### Crystals that contain sulfur and their calculated density and volume per atom

The following table presents calculated values of the density and volume per atom for 7 crystals that contain sulfur. The calculations were performed in VASP 6.6.1 with PBE+D3. The mean atomic mass listed in the table is not a result of the calculations but follows directly from the chemical formula.

\begin{tabular}{lrrrr}
\hline
crystal & structure & mean atomic mass (u) & density (g/cm³) & volume per atom (Å³) \\
\hline
CsLiCr2Te2S3 & Cm & 66.1 & 4.00 & 27.43 \\
ZnS & wurtzite & 48.7 & 4.14 & 19.54 \\
HfS2 & CdI2 type & 80.9 & 6.04 & 22.22 \\
TaS2 & CdI2 type & 81.7 & 7.04 & 19.26 \\
TaS2 & P6\_3/mmc & 81.7 & 7.06 & 19.22 \\
HgS & zinc blende & 116.3 & 7.47 & 25.84 \\
TmS & rock salt & 100.5 & 7.96 & 20.96 \\
\hline
\end{tabular}

- The density and the mean atomic mass tend to increase together: crystals with a higher density mostly show a higher mean atomic mass.
- Compared with CsLiCr2Te2S3, ZnS has the higher density (4.14 g/cm³ against 4.00 g/cm³) and nevertheless the lower mean atomic mass (48.7 u against 66.1 u), contrary to the tendency.
- Since density is the mean atomic mass divided by the volume per atom, heavier atoms can be offset by a larger volume. This is the case for CsLiCr2Te2S3, whose volume per atom of 27.43 Å³ exceeds the 19.54 Å³ of ZnS, so that CsLiCr2Te2S3 is the less dense crystal.
- Among these crystals, the density is highest for TmS (7.96 g/cm³) and lowest for CsLiCr2Te2S3 (4.00 g/cm³).